For 12 point defects in crystals that contain tin, I calculated density of states near the Fermi level and outward shift of the neighbours with r2SCAN in VASP, and the table collects them.

```
crystal    crystal structure                                               defect  DOS within 0.4 eV of the Fermi level (states/eV per atom)  mean outward shift of neighbours (Å)
Si2GeSn                 P3m1                  Si-on-Sn antisite, cell of 36 atoms                                                       0.04                                 −0.17
Si5GeSn2                 R3m                  Si-on-Ge antisite, cell of 32 atoms                                                       0.04                                 −0.03
Si2Ge5Sn                P3m1   Sn-on-Ge antisite (next to 4 Si), cell of 32 atoms                                                       0.06                                  0.11
GeSn                    P3m1    Sn-on-Ge antisite (site 1 of 3), cell of 24 atoms                                                       0.12                                  0.12
Si2GeSnC2                 Cm  C vacancy (next to 3 Si and 1 Sn), cell of 35 atoms                                                       0.14                                 −0.08
Si7Ge3Sn2               P3m1           Ge vacancy (site 2 of 3), cell of 35 atoms                                                       0.20                                 −0.16
Si3GeSn2                P3m1           Sn vacancy (site 2 of 2), cell of 23 atoms                                                       0.26                                 −0.47
Hf2SnC              P6_3/mmc                         Hf vacancy, cell of 31 atoms                                                       0.29                                  0.11
LiPd2Sn              Heusler                  Sn-on-Li antisite, cell of 32 atoms                                                       0.37                                 −0.02
PtSn               NiAs type                         Sn vacancy, cell of 31 atoms                                                       0.37                                  0.06
SnSb               rock salt                         Sn vacancy, cell of 31 atoms                                                       0.49                                  0.03
Nb3Sn                  Pm-3n                  Sn-on-Nb antisite, cell of 32 atoms                                                       0.86                                  0.06
```

Averaged over the 7 crystals that contain germanium, the density of states near the Fermi level is 0.12 states/eV per atom, compared with 0.48 states/eV per atom for the rest. Density of states near the Fermi level and outward shift of the neighbours show no clear relation here.